The density of states near the Fermi level and work function of films that contain tungsten

Using VASP and r2SCAN, I worked out the density of states near the Fermi level and work function of 12 films that contain tungsten. The results are gathered in the table. The atomic positions and cells had been relaxed with PBEsol before I ran these calculations.

```json
[
  {"crystal": "TaW2(001)", "crystal structure": "Fmmm", "film": "20.2 Å", "DOS within 0.2 eV of the Fermi level (states/eV per atom)": 0.52, "work function (eV)": 4.93},
  {"crystal": "W2Mo(001)", "crystal structure": "Fmmm", "film": "6.7 Å", "DOS within 0.2 eV of the Fermi level (states/eV per atom)": 0.79, "work function (eV)": 4.90},
  {"crystal": "TiWSi4(010)", "crystal structure": "Amm2", "film": "5.0 Å", "DOS within 0.2 eV of the Fermi level (states/eV per atom)": 0.49, "work function (eV)": 4.76},
  {"crystal": "TiWSi2Ge2(100)", "crystal structure": "C2", "film": "4.2 Å", "DOS within 0.2 eV of the Fermi level (states/eV per atom)": 0.55, "work function (eV)": 4.69},
  {"crystal": "NbW2Mo(010)", "crystal structure": "Cmm2", "film": "4.5 Å", "DOS within 0.2 eV of the Fermi level (states/eV per atom)": 0.85, "work function (eV)": 4.54},
  {"crystal": "NbWSi4(100)", "crystal structure": "C2/m", "film": "16.0 Å", "DOS within 0.2 eV of the Fermi level (states/eV per atom)": 0.41, "work function (eV)": 4.36},
  {"crystal": "TiRh2W(110)", "crystal structure": "P4/mmm", "film": "9.8 Å", "DOS within 0.2 eV of the Fermi level (states/eV per atom)": 0.98, "work function (eV)": 4.33},
  {"crystal": "WSiGe(001)", "crystal structure": "Cmcm", "film": "11.5 Å", "DOS within 0.2 eV of the Fermi level (states/eV per atom)": 0.56, "work function (eV)": 4.31},
  {"crystal": "W6C5(110)", "crystal structure": "C2/m", "film": "4.4 Å", "DOS within 0.2 eV of the Fermi level (states/eV per atom)": 0.49, "work function (eV)": 4.27},
  {"crystal": "TaWN2(11-20)", "crystal structure": "P3m1", "film": "9.1 Å", "DOS within 0.2 eV of the Fermi level (states/eV per atom)": 0.39, "work function (eV)": 4.15},
  {"crystal": "TaWMo(100)", "crystal structure": "Fmm2", "film": "7.9 Å", "DOS within 0.2 eV of the Fermi level (states/eV per atom)": 0.91, "work function (eV)": 4.07},
  {"crystal": "Ti2WSi6(001)", "crystal structure": "C222", "film": "12.9 Å", "DOS within 0.2 eV of the Fermi level (states/eV per atom)": 0.57, "work function (eV)": 3.73}
]
```

In this table I find no clear connection between the density of states near the Fermi level and the work function.